I ran SevenNet-l3i5 calculations in SevenNet for 16 crystals of space group C2/m, and the table collects their transverse speed of sound and Young's modulus.

| crystal | transverse speed of sound (km/s) | Young's modulus (GPa) |
|---|---|---|
| Zr2HfN3 | 3.66 | 318.23 |
| NiCuPd2Sn4 | 1.36 | 45.33 |
| Co5Ir | 2.84 | 244.92 |
| Co5Cu | 2.80 | 186.88 |
| Sr2PtSO6 | 2.38 | 84.84 |
| Sc3AlN4 | 5.45 | 308.89 |
| Sc2AlGaInN5 | 3.88 | 223.68 |
| Mg6ZnO7 | 4.84 | 228.16 |
| Ca2HfTeO6 | 3.32 | 168.09 |
| Ti2Cr2C3 | 4.04 | 225.56 |
| Hg4SeS3 | 1.28 | 41.19 |
| NaAu7O4 | 0.81 | 21.33 |
| Ca4TeCI2 | 1.87 | 33.02 |
| Y6ScGaN8 | 4.02 | 233.64 |
| ZrHf2NbO8 | 3.22 | 201.28 |
| IrGe | 1.86 | 130.04 |

Young's modulus ranges from 21.33 GPa for NaAu7O4 up to 318.23 GPa for Zr2HfN3. Sorting by Young's modulus puts the crystals roughly, but not exactly, in order of rising transverse speed of sound. One exception is Zr2HfN3: its Young's modulus is higher than that of Mg6ZnO7 (318.23 GPa against 228.16 GPa), yet its transverse speed of sound is lower (3.66 km/s against 4.84 km/s).